This memo covers 14 crystals that contain vanadium. Their formation energy and mean nearest-neighbour distance come from revTPSS calculations run in VASP and are given in the table that follows.

| crystal | structure | formation energy (eV/atom) | mean nearest-neighbour distance (Å) |
|---|---|---|---|
| Li2NbVO6 | Fm-3m | −2.126 | 2.05 |
| TiVCN | R3m | −1.138 | 2.08 |
| TaVC | P3m1 | −0.578 | 2.09 |
| VMoN2 | P-3m1 | −0.803 | 2.10 |
| Ti2VC3 | P-3m1 | −0.865 | 2.12 |
| TaVN2 | P-6m2 | −1.172 | 2.13 |
| Nb2VC3 | P-3m1 | −0.551 | 2.18 |
| HfVSiC | R3m | −0.595 | 2.24 |
| TiV4Si3 | I4/mcm | −0.652 | 2.44 |
| Ti2VSi4Ge2 | C222 | −0.616 | 2.54 |
| VRu | CsCl type | −0.235 | 2.58 |
| VW3Si4Ge4 | Imm2 | −0.323 | 2.60 |
| VMo3Si4Ge4 | Imm2 | −0.457 | 2.61 |
| Ti3VSi4Ge4 | Imm2 | −0.436 | 2.63 |

The table shows a positive tendency between mean nearest-neighbour distance and formation energy. A larger mean nearest-neighbour distance mostly comes with a higher formation energy. A counterexample: TaVN2 (mean nearest-neighbour distance 2.13 Å, formation energy −1.172 eV/atom) and TaVC (mean nearest-neighbour distance 2.09 Å, formation energy −0.578 eV/atom). The mean nearest-neighbour distance of TaVN2 is larger, yet its formation energy is lower. Ti2VSi4Ge2 and Nb2VC3 form a further exception. Ti2VSi4Ge2 has 2.54 Å for its mean nearest-neighbour distance and Nb2VC3 has 2.18 Å, so the mean nearest-neighbour distance of Ti2VSi4Ge2 is larger. Even so, Ti2VSi4Ge2 has a formation energy of −0.616 eV/atom, which is lower than the −0.551 eV/atom of Nb2VC3. The largest mean nearest-neighbour distance in the table belongs to Ti3VSi4Ge4, and the smallest mean nearest-neighbour distance belongs to Li2NbVO6.